I ran MACE-MPA-0 calculations in MACE 0.3.16 on 8 films that contain iron, and the table below collects their surface energy and mean nearest-neighbour distance.

| crystal | crystal structure | film | surface energy (J/m²) | mean nearest-neighbour distance (Å) |
|---|---|---|---|---|
| FeCo(100) | C2/m | 8.5 Å | 2.6 | 2.410 |
| FeCoB2(010) | Pmc2_1 | 11.7 Å | 2.9 | 1.936 |
| Al3Fe2(001) | I4/mmm | 14.2 Å | 1.1 | 2.434 |
| Fe2NiPt(110) | Pmmm | 4.2 Å | 1.7 | 2.473 |
| Al2Fe(100) | I4/mmm | 5.9 Å | 2.0 | 2.490 |
| Fe2Ni(0001) | CdI2 type | 9.7 Å | 2.6 | 2.382 |
| FePd(11-20) | WC type | 5.4 Å | 1.6 | 2.512 |
| Fe2Co5(100) | C2/m | 7.9 Å | 2.6 | 2.411 |

The surface energy is highest for FeCoB2(010) and lowest for Al3Fe2(001), at 2.9 J/m² and 1.1 J/m² respectively. On the whole, a larger mean nearest-neighbour distance mostly comes with a lower surface energy here. Compare Al2Fe(100) with Al3Fe2(001): Al2Fe(100) has the larger mean nearest-neighbour distance (2.490 Å versus 2.434 Å), but a surface energy (2.0 J/m²) that is higher than that of Al3Fe2(001) (1.1 J/m²). The crystals that contain cobalt, 3 in number, average 2.7 J/m² in surface energy, while the rest average 1.8 J/m².